Mean nearest-neighbour distance and Debye temperature for a set of crystals of space group Cmmm

For 7 crystals of space group Cmmm, we calculated the mean nearest-neighbour distance and Debye temperature using PET-OMat-S as implemented in UPET, and the results are collected here.

| crystal | mean nearest-neighbour distance (Å) | elastic Debye temperature (K) |
|---|---|---|
| Hf3VO8 | 2.1458 | 514.0 |
| HfTiC | 2.1867 | 479.6 |
| Li2CdCo6Si3 | 2.4052 | 493.0 |
| In3Ni2Cu | 2.6405 | 283.0 |
| AlIn3Pd2 | 2.6830 | 181.8 |
| Ge4SeS3 | 2.7296 | 326.7 |
| CaSnS2 | 2.8929 | 323.8 |

The Debye temperature and the mean nearest-neighbour distance broadly move in opposite directions: where the Debye temperature is higher, the mean nearest-neighbour distance is mostly smaller. An exception appears for Ge4SeS3 and In3Ni2Cu, where Ge4SeS3 has the higher Debye temperature (326.7 K against 283.0 K) but a larger mean nearest-neighbour distance (2.7296 Å against 2.6405 Å). The mean nearest-neighbour distance ranges from 2.1458 Å for Hf3VO8 to 2.8929 Å for CaSnS2.